Crystals that contain germanium and their calculated formation energies

The formation energies given below for 12 crystals that contain germanium come from calculations with PBE in VASP 6.6.1. The mean atomic mass needs no calculation, as it follows from the formula alone.

| crystal | structure | formation energy (eV/atom) | mean atomic mass (u) |
|---|---|---|---|
| GePb3C2 | I-4m2 | 1.144 | 119.71 |
| SiGe2 | I4/mmm | 0.421 | 57.78 |
| Si3Ge4Sn2C | R3m | 0.278 | 62.42 |
| Si2GeC | Pm | 0.273 | 35.20 |
| InGe2BiP4 | I-4 | 0.152 | 74.12 |
| Ge2BiSb3Te8 | Pm | 0.002 | 124.31 |
| GeSb2Se4 | R-3m | -0.026 | 90.29 |
| NiIrGe | Amm2 | -0.137 | 107.85 |
| HfFe6Ge6 | P6/mmm | -0.246 | 73.03 |
| Nb6Ni16SiGe6 | Fm-3m | -0.410 | 67.60 |
| SmYMn4Ge4 | P4/mmm | -0.477 | 74.95 |
| Tb3NiGe2 | Pnma | -0.789 | 113.46 |

No consistent trend links the formation energy to the mean atomic mass in these data.